The table gives the effective electron mass, formation energy, volume per atom and band gap of 13 crystals of four elements, all of which I computed at the LDA level using VASP.

```
crystal     structure  electron mass (mₑ)  formation energy (eV/atom)  volume per atom (Å³)  band gap (eV)
K5AuBiP        P6_3mc                0.21                      -0.423                 33.82          0.417
ZnCd3Te3Se        R3m                0.05                      -0.399                 30.04          0.571
Mg3Cd4HgS8         Pm                0.16                      -0.937                 23.33          1.241
MgZn4CdSe6       P3m1                0.10                      -0.716                 23.18          1.062
Mg3ZnCd4S8         Pm                0.17                      -1.009                 22.53          1.722
Li2Bi2Se3S       Imm2                0.09                      -0.733                 22.48          0.417
KHf2AlO6         Amm2                0.57                      -3.196                 17.02          2.973
ScAlBi2O6       P-6m2                0.29                      -2.475                 13.38          1.100
BaCaSn2O6       Fm-3m                0.21                      -2.525                 13.25          1.470
TaInGe2O6       Fm-3m                0.29                      -1.749                 12.86          1.610
MgTiBi2O6          R3                0.88                      -2.463                 12.01          2.568
Li2TaSbO6        C2/m                0.61                      -2.490                 11.45          3.279
Zn4Si3GeN8         P1                0.32                      -0.966                 10.29          3.301
```

- As a rule, though not without exceptions, the crystals with a larger band gap are those whose volume per atom is smaller.
- An exception is found for Mg3Cd4HgS8 and Li2Bi2Se3S: the band gap of Mg3Cd4HgS8 is larger (1.241 eV against 0.417 eV), yet its volume per atom is larger (23.33 Å³ against 22.48 Å³).
- The 3 crystals that contain selenium have a mean band gap of 0.683 eV, against 1.968 eV for the rest.

LDA usually gives volumes slightly smaller than measured, and hence densities slightly too high.